**Table of work function and density of states near the Fermi level for films that contain silicon**

Using r2SCAN as implemented in the unnamed plane-wave code, the work function and density of states near the Fermi level were computed for 8 films that contain silicon. The table summarizes these values. The crystal structures were relaxed beforehand with a different method, LDA.

\begin{tabular}{lrrrr}
\hline
crystal & crystal structure & film & work function (eV) & DOS within 0.2 eV of the Fermi level (states/eV per atom) \\
\hline
WSiGe(010) & Cmmm & 4.0 Å & 4.5 & 0.91 \\
NiSiAs(110) & half-Heusler & 3.9 Å & 4.9 & 0.67 \\
TiCoNiSi6(100) & I4mm & 7.2 Å & 4.8 & 0.35 \\
NiPdSi2(010) & P2\_1/m & 10.1 Å & 4.8 & 0.34 \\
Si3Ge3Sn2C2(11-20) & R3m & 5.6 Å & 4.8 & 0.28 \\
SiGe2C(11-20) & R3m & 8.8 Å & 4.6 & 0.26 \\
Pt2SiGe(110) & Pmc2\_1 & 9.3 Å & 4.9 & 0.25 \\
Pd2Si(10-10) & P-62m & 16.7 Å & 4.7 & 0.20 \\
\hline
\end{tabular}

The mean work function is 4.8 eV among the 3 crystals that contain nickel and 4.7 eV among those that do not. Sorting the crystals by work function reveals no consistent pattern in their density of states near the Fermi level.